**Calculated band gaps of crystals that contain calcium**

Here we look at 15 crystals that contain calcium. Their band gaps, as listed below, are results of calculations with rSCAN, performed in Quantum ESPRESSO 7.5. All structures had been relaxed beforehand, using PBEsol. The mean atomic mass given in the table is not a result of the calculations. It follows directly from the chemical formula.

<table>
<tr><th>crystal</th><th>structure</th><th>mean atomic mass (u)</th><th>band gap (eV)</th></tr>
<tr><td>CaBe2N2</td><td>P-3m1</td><td>17.22</td><td>2.363</td></tr>
<tr><td>CaSi6N8</td><td>Imm2</td><td>21.38</td><td>3.688</td></tr>
<tr><td>SrCaTi2O6</td><td>I-42m</td><td>31.94</td><td>2.747</td></tr>
<tr><td>CaCd2P2</td><td>P-3m1</td><td>65.37</td><td>1.267</td></tr>
<tr><td>CaCd9Co2</td><td>P6/mmm</td><td>97.47</td><td>0.000</td></tr>
<tr><td>CaBr2</td><td>rutile</td><td>66.63</td><td>4.977</td></tr>
<tr><td>SrCaPCl</td><td>P4/mmm</td><td>48.53</td><td>0.344</td></tr>
<tr><td>CaLiP</td><td>P-62m</td><td>26.00</td><td>1.737</td></tr>
<tr><td>CaMg9Co2</td><td>P6/mmm</td><td>31.39</td><td>0.000</td></tr>
<tr><td>BaCaZr2O6</td><td>P4/mmm</td><td>45.59</td><td>3.865</td></tr>
<tr><td>Ca2PH</td><td>P3m1</td><td>28.03</td><td>1.750</td></tr>
<tr><td>SrCaPI</td><td>P4/mmm</td><td>71.39</td><td>0.000</td></tr>
<tr><td>CaBrCl</td><td>P2/m</td><td>51.81</td><td>5.392</td></tr>
<tr><td>CaTiO3</td><td>I4/mcm</td><td>27.19</td><td>2.900</td></tr>
<tr><td>Ca2CuO3</td><td>Immm</td><td>31.95</td><td>0.000</td></tr>
</table>

If we compare band gap and mean atomic mass, no consistent pattern emerges in this set.